### Elastic constant C44, bulk modulus and lattice parameter a of crystals of the Cu3Au type

This table covers 16 crystals of the Cu3Au type. It shows elastic constant C44, bulk modulus and lattice parameter a. Each value is a MACE-MPA-0 result from MACE.

| crystal | C44 (GPa) | bulk modulus (GPa) | a (Å) |
|---|---|---|---|
| MgPb3 | 12.9 | 40.14 | 4.8947 |
| Rb3Sr | 2.1 | 3.25 | 6.8765 |
| Co3Rh | 136.0 | 192.74 | 3.6325 |
| CeZr3 | 37.5 | 71.30 | 4.6070 |
| FePd3 | 110.9 | 171.36 | 3.8978 |
| Fe3Pd | 78.6 | 139.09 | 3.7319 |
| MnCu3 | 82.1 | 125.04 | 3.7038 |
| AlNi3 | 123.7 | 160.48 | 3.5614 |
| AlCo3 | 104.7 | 162.98 | 3.5662 |
| Ni3Au | 106.3 | 173.28 | 3.7010 |
| YSn3 | 27.8 | 60.46 | 4.7233 |
| Cs3Sr | 2.4 | 3.29 | 7.2694 |
| K3Sr | 2.5 | 4.13 | 6.4914 |
| TiPt3 | 129.7 | 250.55 | 3.9431 |
| Fe3Ge | 110.3 | 170.46 | 3.6545 |
| NiW3 | 101.0 | 286.29 | 3.8807 |

Of all the crystals here, NiW3 has the highest bulk modulus. Its value is 286.29 GPa. The lowest bulk modulus is that of Rb3Sr, 3.25 GPa. Crystals with a higher bulk modulus mostly have a higher elastic constant C44 as well. The trend is not strict. Not every crystal fits. NiW3 has a higher bulk modulus than AlNi3 (286.29 GPa against 160.48 GPa), but a lower elastic constant C44 (101.0 GPa against 123.7 GPa).